**Lattice parameter a and band gap of crystals of space group P-4m2 that contain oxygen**

Below are the lattice parameter a and band gap of 16 crystals of space group P-4m2 that contain oxygen. The calculations used PBE as implemented in SIESTA 5.4.2.

```
crystal  a (Å)  band gap (eV)
TaAlO4    3.42           2.99
Mn3SnO    4.09           0.00
Mn3IrO    3.89           0.00
ScTaO4    3.52           2.55
ZrHf3O8   3.61           4.24
MgZnO2    3.30           1.96
Hf3TiO8   3.56           2.28
TiTaO4    3.49           0.00
HfTiO4    3.51           2.35
Hf3NbO8   3.60           0.00
ZrTiO4    3.52           2.35
NbInO4    3.55           1.92
Hf3SnO8   3.61           2.19
CdCoO2    3.45           0.00
Hf3GeO8   3.55           0.88
ScNbO4    3.52           1.81
```

In this table the lattice parameter a and the band gap show no clear relation. The lattice parameter a ranges from 3.30 Å for MgZnO2 to 4.09 Å for Mn3SnO.